Listed below are the distance to the site's neighbours and change in volume per atom of 13 point defects in crystals that contain boron. All values were calculated with PET-OMat-S+D3(BJ) using UPET.

```
crystal,crystal structure,defect,mean distance to neighbours (Å),change in volume (%)
Al4B2Sb3As3,P3m1,"Sn-doped, cell of 36 atoms",2.585,-0.3
Al5B2As5P2,R3m,"In-doped, cell of 42 atoms",2.542,1.1
AlBP2,R3m,"Hg-doped, cell of 28 atoms",2.514,4.7
Ga5BAs6,P3m1,"Mg-doped, cell of 48 atoms",2.508,2.3
Ba2Zr6BCl17,I4/m,"S-doped, cell of 26 atoms",2.463,-0.5
InBP2,P-4m2,"Al-doped, cell of 32 atoms",2.396,3.4
GaBP2,P3m1,"S-doped, +0.5% biaxial strain in the (0001) plane, cell of 36 atoms",2.348,-0.2
BAs,zinc blende,"Sn-doped, cell of 32 atoms",2.209,1.9
BP,wurtzite,"Si-doped, cell of 36 atoms",2.001,0.6
GaBPN,P-6m2,25% O,1.918,-5.0
AlGa3B2P6,Pm,16.7% C,1.915,-9.0
AlBN2,P3m1,8.33% Si,1.816,1.6
ScBO3,R-3c,"Ge-doped, cell of 30 atoms",1.792,2.8
```

For these crystals, the change in volume per atom shows no clear dependence on the distance to the site's neighbours. For the 4 crystals that contain arsenic, the distance to the site's neighbours averages 2.461 Å. The remaining crystals average 2.129 Å.